# Crystals that contain tin: effective electron mass and band gap

Here are 16 crystals that contain tin. The columns show effective electron mass and band gap. These are calculated values. The method is PBEsol, and the program is GPAW 26.7.0. The structures came from an earlier relaxation. That relaxation used PBE. The mean atomic mass is not a calculated result. It follows from the formula.

| crystal | structure | electron mass (mₑ) | band gap (eV) | mean atomic mass (u) |
|---|---|---|---|---|
| Zr3Sn2Pb5O15 | R3m | 0.626 | 2.40 | 71.48 |
| SnSiO4 | P6_3 | 0.595 | 2.91 | 35.13 |
| Si2GeSnO8 | P3 | 0.578 | 2.74 | 31.29 |
| SnSiO4 | R-3m | 0.542 | 2.44 | 35.13 |
| SnO2 | C222_1 | 0.489 | 2.02 | 50.24 |
| ZrSn3S8 | R-3m | 0.471 | 0.57 | 58.65 |
| GeSnO3 | C2/c | 0.376 | 1.28 | 47.87 |
| Hf2SiSnO8 | Immm | 0.370 | 1.92 | 52.65 |
| SiSnC2 | P-4m2 | 0.290 | 1.02 | 42.70 |
| Ba3ZrSn2O9 | Cmmm | 0.287 | 1.78 | 58.98 |
| Ba3ZrSn2O9 | P4/mmm | 0.235 | 1.18 | 58.98 |
| SiGeSn2O8 | Cmmm | 0.204 | 1.04 | 38.84 |
| KLaSn2O6 | Pmm2 | 0.187 | 1.09 | 51.14 |
| Ge3SnO8 | Cmmm | 0.162 | 0.55 | 38.72 |
| ZnHgSn2O6 | R3 | 0.123 | 0.53 | 59.94 |
| CsSnI3 | P4/mbm | 0.118 | 0.56 | 126.46 |

The effective electron mass tends to follow the band gap. Crystals whose band gap is larger mostly have an effective electron mass that is larger. Not every pair fits. Ba3ZrSn2O9 (Cmmm) has the larger band gap, 1.78 eV compared with 0.57 eV for ZrSn3S8. Its effective electron mass, 0.287 mₑ, is smaller than the 0.471 mₑ of ZrSn3S8. A further exception follows. For Si2GeSnO8, the band gap is 2.74 eV. For Zr3Sn2Pb5O15, it is 2.40 eV. So Si2GeSnO8 has the larger band gap. But the effective electron mass of Si2GeSnO8 is smaller, at 0.578 mₑ against 0.626 mₑ for Zr3Sn2Pb5O15. A similar band gap does not mean a similar effective electron mass. ZrSn3S8 has 0.57 eV and CsSnI3 has 0.56 eV. Yet their effective electron mass values are 0.471 mₑ and 0.118 mₑ. Zr3Sn2Pb5O15 has the largest effective electron mass in the table, at 0.626 mₑ. CsSnI3 has the smallest, at 0.118 mₑ. Measured band gaps are usually larger than those from PBEsol. These calculations do not show whether every crystal here can be made. Some exist only on paper.